Net spin moment per atom and lattice parameter c of crystals of space group P422

This table covers net spin moment per atom and lattice parameter c for 6 crystals of space group P422. The numbers come from calculations. They were run in VASP 6.6.1 with PBEsol.

```
crystal     net moment per atom (μB)   c (Å)
HfTi2VO8                       0.083  4.7957
ZrHfV2O8                       0.167  4.8073
HfTi2NbO8                      0.083  4.8379
CoCuW8Si2                      0.016  4.8800
In8Co2AgAu                     0.022  5.3866
ZrVTe8                         0.066  6.8912
```

There is an inverse trend here. Where the net spin moment per atom is larger, the lattice parameter c is mostly smaller. ZrVTe8 and CoCuW8Si2 break this trend. ZrVTe8 has the larger net spin moment per atom of the two, 0.066 μB against 0.016 μB. Yet its lattice parameter c is larger: 6.8912 Å against 4.8800 Å. Group the crystals by whether they contain oxygen. The 3 that do average 0.111 μB in net spin moment per atom. The others average 0.035 μB. The top value of the net spin moment per atom belongs to ZrHfV2O8: 0.167 μB. The bottom value belongs to CoCuW8Si2: 0.016 μB.

Calculations like these leave one question open. Can each crystal actually be made? They do not say, and some crystals here are only predicted.